**Calculated defect formation energy, outward shift of the neighbours and maximum shift of a host atom for tantalum vacancies**

Below you will find 12 tantalum vacancies with their defect formation energy, outward shift of the neighbours and maximum shift of a host atom, all of them computed with PBE in VASP.

```
crystal      crystal structure                                      defect  defect formation energy (eV)  mean outward shift of neighbours (Å)  max. shift of a host atom (Å)
TaNbC                     P3m1                Ta vacancy, cell of 26 atoms                           4.9                                 0.084                           0.08
Ti3TaSi2Ge2               Pmmm                Ta vacancy, cell of 31 atoms                           1.0                                −0.030                           0.14
Ta2O5                     C2/m                Ta vacancy, cell of 27 atoms                           8.1                                 0.003                           0.79
TaMoN2                P6_3/mmc                Ta vacancy, cell of 31 atoms                           3.2                                 0.055                           0.18
TaNbCo4                  F-43m                Ta vacancy, cell of 23 atoms                           2.4                                −0.046                           0.32
TaNb3                    Fm-3m                Ta vacancy, cell of 31 atoms                           2.4                                −0.148                           0.15
LuYTa2O8                    P2  Ta vacancy (site 2 of 2), cell of 23 atoms                          15.0                                 0.380                           0.98
TaC                       P3m1  Ta vacancy (site 1 of 5), cell of 29 atoms                           3.8                                 0.206                           0.33
Ta8C5                     R-3m  Ta vacancy (3-fold site), cell of 25 atoms                           3.0                                 0.021                           0.09
Ta2Nb2AsP3                  Cm  Ta vacancy (next to 6 P), cell of 23 atoms                           4.1                                −0.011                           0.06
Ta3VO8                    Cmmm  Ta vacancy (site 2 of 2), cell of 23 atoms                           2.9                                 0.220                           0.32
Ta3Al5                  P4/mmm  Ta vacancy (site 3 of 3), cell of 31 atoms                           0.2                                −0.053                           0.06
```

The Ta vacancy in LuYTa2O8 has the highest defect formation energy in the table, 15.0 eV, and the Ta vacancy in Ta3Al5 the lowest, 0.2 eV. Looking down the columns, the crystals with the larger outward shift of the neighbours usually also have the higher defect formation energy. Compare the Ta vacancy in Ta3VO8 and the Ta vacancy in Ta2O5: the outward shift of the neighbours is larger for the Ta vacancy in Ta3VO8 (0.220 Å, against 0.003 Å), but the defect formation energy is lower (2.9 eV, against 8.1 eV). The 3 crystals that contain oxygen have a mean defect formation energy of 8.7 eV, the others one of 2.8 eV. These are neutral defects, and the energies count atoms as exchanged with the pure elements.